# Calculated bulk modulus and shear modulus, crystals that contain selenium

This table holds bulk modulus and shear modulus of 12 crystals that contain selenium. None of it is measured. I calculated everything with PET-OMat-S in UPET. The mean atomic mass column comes straight from the formula.

| crystal | bulk modulus (GPa) | mean atomic mass (u) | shear modulus (GPa) |
|---|---|---|---|
| HgPb4Se5 (I4/mmm) | 45.27 | 142.42 | 20.50 |
| Ta3Te5Se (Cm) | 49.23 | 139.98 | 41.26 |
| MgPbTeSe (P3m1) | 31.78 | 109.52 | 2.49 |
| Ba2Sr2TeSe3 (P4/mmm) | 35.47 | 101.80 | 21.90 |
| Cd5TeSe3S (Imm2) | 43.82 | 95.86 | 15.38 |
| Zn3Cd3Te2Se2S2 (Pm) | 47.62 | 84.22 | 20.10 |
| Fe2TeSe (P-3m1) | 84.35 | 79.57 | 29.02 |
| Co2SbAsSe2 (P2_1) | 117.30 | 78.75 | 72.79 |
| Zn3Cd2Se2S3 (Cm) | 56.53 | 67.51 | 23.98 |
| FeSe (rock salt) | 110.09 | 67.41 | 9.00 |
| FeHSe2 (Pnnm) | 108.63 | 53.70 | 68.88 |
| Na6SeC (R-3m) | 9.68 | 28.62 | 4.46 |

Crystals with a higher bulk modulus mostly have a higher shear modulus too. One exception: FeSe has a higher bulk modulus than Ta3Te5Se, 110.09 GPa against 49.23 GPa, but its shear modulus is lower, 9.00 GPa against 41.26 GPa. FeSe and FeHSe2 have nearly the same bulk modulus, 110.09 GPa and 108.63 GPa, but clearly different shear moduli: 9.00 GPa and 68.88 GPa.